For 8 point defects in crystals that contain phosphorus we computed the change in volume per atom and distance to the site's neighbours at the MACE-MPA-0 level in MACE. The results are given in the following table.

| crystal | crystal structure | defect | change in volume (%) | mean distance to neighbours (Å) |
|---|---|---|---|---|
| Sr2Cu6P5 | I4/mmm | Cl-doped, cell of 26 atoms | 6.903 | 2.833 |
| Ga5SbAs2P2 | R3m | Hg-doped, cell of 30 atoms | 1.301 | 2.640 |
| Ga2In2As3P | R3m | Si-doped, cell of 32 atoms | -0.347 | 2.494 |
| TaNbP2 | Imm2 | W-doped, cell of 36 atoms | -0.574 | 2.490 |
| Al3As2P | P3m1 | Fe-doped, cell of 24 atoms | -0.798 | 2.367 |
| BP | zinc blende | Ga-doped, cell of 54 atoms | 1.838 | 2.216 |
| AlInP2 | P3m1 | C-doped, cell of 36 atoms | -2.306 | 2.167 |
| AlGa2P3 | C2/m | 8.33% C | -3.760 | 2.015 |

The distance to the site's neighbours is largest for Cl-doped Sr2Cu6P5 (2.833 Å) and smallest for AlGa2P3 with 8.33% C (2.015 Å). As a rule of thumb for this table, the larger the change in volume per atom, the larger the distance to the site's neighbours, although the trend is not strict. For Ga-doped BP against Si-doped Ga2In2As3P it works the other way: the larger change in volume per atom belongs to Ga-doped BP (1.838 % against -0.347 %), but the distance to the site's neighbours of Ga-doped BP is smaller (2.216 Å against 2.494 Å).